Calculated change in volume per atom and gap between filled and empty levels of point defects in crystals that contain oxygen

This table gives change in volume per atom and gap between filled and empty levels for 10 point defects in crystals that contain oxygen. None of these values are measured. They come from PBE calculations carried out in Quantum ESPRESSO 7.5.

```
crystal    crystal structure                      defect  change in volume (%)  gap between filled and empty levels (eV)
LaHO                  P4/nmm  As-doped, cell of 24 atoms                  8.02                                      0.00
GaInO3                   R32                      25% Ge                  1.80                                      0.00
WO3                   P4/nmm  Ta-doped, cell of 32 atoms                  0.69                                      0.00
HfO2                  P2_1/c                     6.25% N                  0.68                                      0.49
AlIn3O6                   R3  Pb-doped, cell of 40 atoms                  1.21                                      0.00
NaLiAl2O4                 Pc  Zn-doped, cell of 32 atoms                  2.32                                      0.00
SiGe3O8                 P2/m                     6.25% N                  0.92                                      0.58
TiO2                    Pnma   N-doped, cell of 24 atoms                  1.20                                      0.63
PbTiO3                  P4mm                      25% In                 -0.43                                      0.04
Ga2O3                   R-3c  Al-doped, cell of 40 atoms                 -0.82                                      2.57
```

The gap between filled and empty levels and the change in volume per atom tend to move in opposite directions here: a larger gap between filled and empty levels usually comes with a smaller change in volume per atom. The trend does not hold for N-doped TiO2 and PbTiO3 with 25% In. The gap between filled and empty levels is 0.63 eV for N-doped TiO2 and 0.04 eV for PbTiO3 with 25% In, while the change in volume per atom is 1.20 % and -0.43 % respectively, so the change in volume per atom of N-doped TiO2 is larger.